Calculated mean nearest-neighbour distance, density of states near the Fermi level, Fermi velocity and density of crystals that contain zirconium

Below are 6 crystals that contain zirconium with their mean nearest-neighbour distance, density of states near the Fermi level, Fermi velocity and density. All values were calculated with MS-B86bl in VASP.

\begin{tabular}{lrrrr}
\hline
crystal & mean nearest-neighbour distance (Å) & DOS within 0.2 eV of the Fermi level (states/eV per atom) & mean Fermi velocity (×10⁵ m/s) & density (g/cm³) \\
\hline
Zr2AlN (R-3m) & 2.4516 & 0.360 & 4.8 & 5.6 \\
Zr3Sn (I4/mmm) & 3.0735 & 0.984 & 3.3 & 7.3 \\
Zr3Ag (I4/mmm) & 3.0458 & 1.184 & 2.8 & 7.5 \\
Zr3In (I4/mmm) & 3.0918 & 0.915 & 3.1 & 7.2 \\
MgZr3 (I4/mmm) & 3.1411 & 0.802 & 2.5 & 5.5 \\
ZrCo (CsCl type) & 2.7743 & 0.585 & 5.3 & 7.6 \\
\hline
\end{tabular}

The mean nearest-neighbour distance ranges from 2.4516 Å for Zr2AlN up to 3.1411 Å for MgZr3. In most cases a higher Fermi velocity goes with a smaller mean nearest-neighbour distance, although there are exceptions. There are exceptions, such as Zr3Sn compared with Zr3Ag. The Fermi velocity is higher for Zr3Sn, at 3.3 ×10⁵ m/s rather than 2.8 ×10⁵ m/s, and yet the mean nearest-neighbour distance is larger, at 3.0735 Å rather than 3.0458 Å.